**Results for crystals that contain iron: degree of spin polarisation near the Fermi level and net spin moment per atom**

For this sheet I ran r2SCAN calculations in the unnamed code on 6 crystals that contain iron. The table gives the resulting degree of spin polarisation near the Fermi level and net spin moment per atom. I took the crystal structures from earlier relaxations with PBE.

```
crystal	degree of spin polarisation (%)	net moment per atom (μB)
FeCo9 (Amm2)	68	1.9
FeNi6Pt (P4/mmm)	67	1.0
FeCo3Si3Ge (R3)	43	0.4
Fe4Co (I4/m)	47	2.5
Fe4Co3Ni (Im-3m)	65	2.3
Mn2Fe4HgGe (R-3m)	51	2.0
```

In this table FeCo9 has the highest degree of spin polarisation near the Fermi level, 68 %, and FeCo3Si3Ge the lowest, 43 %. The degree of spin polarisation near the Fermi level and the net spin moment per atom do not appear to be related in any clear way here.